Using Quantum ESPRESSO 7.5, I obtained the net spin moment per atom, lattice parameter a, Drude plasma energy and product of resistivity and mean free path of 6 crystals of the CsCl type at the PBE level. These calculated values are listed in the table.

```
crystal  net moment per atom (μB)  a (Å)  Drude plasma energy (eV)  resistivity × mean free path (×10⁻¹⁶ Ω m²)
BeCo                         0.20   2.59                     6.980                                         4.8
CoSi                         0.28   2.78                     5.491                                         8.2
VFe                          0.39   2.88                     5.375                                         5.9
GaCo                         0.04   2.88                     4.149                                        13.8
VRu                          0.30   3.01                     6.154                                         5.3
FeMo                         0.98   3.01                     5.650                                         7.9
```

At 6.980 eV, the Drude plasma energy of BeCo is the highest in the table. The lowest Drude plasma energy, 4.149 eV, belongs to GaCo. As a rule, though not without exception, a crystal with a higher Drude plasma energy has a smaller product of resistivity and mean free path here. The trend breaks down for CoSi relative to VFe. Its Drude plasma energy is higher, at 5.491 eV against 5.375 eV, but its product of resistivity and mean free path is larger, at 8.2 ×10⁻¹⁶ Ω m² against 5.9 ×10⁻¹⁶ Ω m².